Here we collect the density, density of states near the Fermi level and net spin moment per atom of 6 crystals that contain tin. The values come from calculations with PBE, run in GPAW 26.7.0. The mean atomic mass comes from the chemical formula, not from the calculations.

```
crystal            density (g/cm³)  DOS within 0.2 eV of the Fermi level (states/eV per atom)  net moment per atom (μB)  mean atomic mass (u)
LaRu3Sn2 (P6/mmm)            9.223                                                       1.12                       0.2                 113.3
VCo2Sn (Heusler)             8.751                                                       0.92                       0.8                  71.9
CoAg2Sn (Heusler)            9.203                                                       0.80                       0.4                  98.3
VSnH3 (Cmcm)                 5.700                                                       0.36                       0.3                  34.5
Mn2Sn (P6_3/mmc)             7.928                                                       0.62                       2.0                  76.2
Cr3Fe3Sn2 (P-6m2)            8.186                                                       0.70                       0.9                  70.1
```

In most cases, a higher density comes with a higher density of states near the Fermi level. An exception is CoAg2Sn. Its density of 9.203 g/cm³ is higher than the 8.751 g/cm³ of VCo2Sn. Its density of states near the Fermi level of 0.80 states/eV per atom is lower than the 0.92 states/eV per atom of VCo2Sn. In this table, the density of states near the Fermi level of LaRu3Sn2 is the highest, at 1.12 states/eV per atom. That of VSnH3 is the lowest, at 0.36 states/eV per atom. Compare LaRu3Sn2 and CoAg2Sn. Their density is almost equal, at 9.223 g/cm³ and 9.203 g/cm³. Their density of states near the Fermi level differs, at 1.12 states/eV per atom and 0.80 states/eV per atom.